### Density and volume per atom in a set of crystals that contain arsenic

Each row is one of 18 crystals that contain arsenic. The density and volume per atom come from calculations with PBE. The program was the unnamed code.

```json
[
  {"crystal": "Ca2Be4AsP3", "structure": "Cm", "density (g/cm³)": 2.9, "volume per atom (Å³)": 16.449},
  {"crystal": "CuAsH2O4", "structure": "Pna2_1", "density (g/cm³)": 3.3, "volume per atom (Å³)": 12.975},
  {"crystal": "Ca3ZrAs2C", "structure": "P-6m2", "density (g/cm³)": 3.6, "volume per atom (Å³)": 24.552},
  {"crystal": "Al3AsN2", "structure": "Imm2", "density (g/cm³)": 3.7, "volume per atom (Å³)": 13.730},
  {"crystal": "AlGa2In3As3P3", "structure": "P31m", "density (g/cm³)": 4.6, "volume per atom (Å³)": 25.000},
  {"crystal": "AgAu3As4O12", "structure": "C2", "density (g/cm³)": 4.6, "volume per atom (Å³)": 21.429},
  {"crystal": "Al2Ga8Sb6AsP3", "structure": "P1", "density (g/cm³)": 4.8, "volume per atom (Å³)": 26.284},
  {"crystal": "CdGeAs2", "structure": "Amm2", "density (g/cm³)": 5.2, "volume per atom (Å³)": 26.858},
  {"crystal": "GaIn3As4", "structure": "Cm", "density (g/cm³)": 5.3, "volume per atom (Å³)": 28.090},
  {"crystal": "In6As", "structure": "R-3m", "density (g/cm³)": 5.3, "volume per atom (Å³)": 34.338},
  {"crystal": "GaInSbAs", "structure": "Pmm2", "density (g/cm³)": 5.3, "volume per atom (Å³)": 29.810},
  {"crystal": "GaAs", "structure": "Pa-3", "density (g/cm³)": 5.5, "volume per atom (Å³)": 21.876},
  {"crystal": "Ga2In2As3N", "structure": "Pm", "density (g/cm³)": 5.5, "volume per atom (Å³)": 22.818},
  {"crystal": "SrAg2As2", "structure": "I4/mmm", "density (g/cm³)": 6.6, "volume per atom (Å³)": 22.693},
  {"crystal": "NbMoAs2", "structure": "P-3m1", "density (g/cm³)": 8.3, "volume per atom (Å³)": 16.972},
  {"crystal": "TmCuAs2", "structure": "P4/nmm", "density (g/cm³)": 8.4, "volume per atom (Å³)": 18.824},
  {"crystal": "CrPtAs", "structure": "P-62m", "density (g/cm³)": 11.2, "volume per atom (Å³)": 15.938},
  {"crystal": "InPt5As", "structure": "P4/mmm", "density (g/cm³)": 16.4, "volume per atom (Å³)": 16.834}
]
```

Sorting by volume per atom does not sort by density. In this set they seem unrelated. Take the mean atomic mass in u. Divide it by the volume per atom in Å³. Multiplying by 1.6605 then gives the density in g/cm³. NbMoAs2 has a volume per atom of 16.972 Å³, and InPt5As one of 16.834 Å³. That is nearly the same. Yet the density is 8.3 g/cm³ for NbMoAs2 and 16.4 g/cm³ for InPt5As.